The change in volume per atom and distance to the site's neighbours given here for 13 phosphorus-doped crystals come from PET-OMat-S+D3(BJ) calculations in UPET 0.3.1.

| crystal | crystal structure | defect | change in volume (%) | mean distance to neighbours (Å) |
|---|---|---|---|---|
| SnSe2 | CdI2 type | P-doped, cell of 27 atoms | −4.9 | 2.6341 |
| Cd5Te4S | R3m | P-doped, cell of 30 atoms | −1.9 | 2.4878 |
| InN | wurtzite | P-doped, cell of 48 atoms | −1.9 | 1.7071 |
| Sb4Te3Se3 | P-1 | P-doped, cell of 30 atoms | −1.7 | 2.8977 |
| HfTiSe2S2 | P3m1 | P-doped, cell of 24 atoms | −1.5 | 2.5660 |
| In4TeSeS2 | P3m1 | P-doped, −1.5% biaxial strain in the (0001) plane, cell of 32 atoms | −1.3 | 2.5068 |
| InAg2BSe4 | I-4 | P-doped, cell of 32 atoms | −1.3 | 1.9253 |
| Zn5HgTe4Se2 | P3m1 | P-doped, cell of 36 atoms | −0.7 | 2.4090 |
| HfSeS | P-3m1 | P-doped, cell of 24 atoms | −0.2 | 2.5315 |
| MgZnSe2 | R-3m | P-doped, cell of 52 atoms | −0.2 | 2.5230 |
| HfSnS4 | Imma | P-doped, cell of 24 atoms | 0.5 | 2.6185 |
| Mg3Zn2O5 | R-3m | P-doped, cell of 40 atoms | 4.9 | 2.3259 |
| Na14Mn2O9 | P-3 | P-doped, cell of 25 atoms | 6.8 | 2.7155 |

The change in volume per atom ranges from −4.9 % for P-doped SnSe2 to 6.8 % for P-doped Na14Mn2O9. In this table, the change in volume per atom does not follow the distance to the site's neighbours in any clear way.

Averaged over the 8 crystals that contain selenium, the change in volume per atom is −1.5 %. Over the others it is 1.7 %. Similar distance to the site's neighbours does not imply similar change in volume per atom: P-doped SnSe2 and P-doped HfSnS4 have 2.6341 Å and 2.6185 Å but −4.9 % and 0.5 %.